Here we look at 12 crystals of two elements. For each one, the longitudinal speed of sound, maximum zone-centre phonon frequency without LO shift and elastic constant C44 were computed with PET-OMAD-S, using UPET 0.3.1, and the results are collected in the table.

| crystal | longitudinal speed of sound (km/s) | max. phonon at Γ, no LO shift (cm⁻¹) | C44 (GPa) |
|---|---|---|---|
| CsI (rock salt) | 1.9 | 57.7 | 1.72 |
| ZnTe (rock salt) | 3.5 | 85.0 | 12.94 |
| Ag4Au (R-3m) | 3.7 | 171.8 | 34.44 |
| TaW3 (R-3m) | 4.6 | 207.5 | 97.87 |
| MgS (rock salt) | 7.3 | 250.1 | 53.58 |
| PdAs2 (Pa-3) | 4.9 | 257.9 | 45.99 |
| MgPd3 (Cu3Au type) | 4.6 | 261.4 | 79.48 |
| HfW2 (cubic Laves) | 4.4 | 272.0 | 88.77 |
| NiCu (P4/mmm) | 5.4 | 286.3 | 102.63 |
| TiS (NiAs type) | 7.7 | 354.8 | 168.05 |
| MgO (wurtzite) | 7.8 | 525.2 | 58.50 |
| BeO (P4_2/mnm) | 11.0 | 962.5 | 120.82 |

Scanning the longitudinal speed of sound column, you will find the largest value for BeO, at 11.0 km/s, and the smallest for CsI, at 1.9 km/s. A crystal with a higher longitudinal speed of sound will, more often than not, also have a higher maximum zone-centre phonon frequency without LO shift. The trend breaks for MgS and HfW2: MgS has a higher longitudinal speed of sound (7.3 km/s, against 4.4 km/s for HfW2), but the maximum zone-centre phonon frequency without LO shift of MgS is lower, at 250.1 cm⁻¹ against 272.0 cm⁻¹.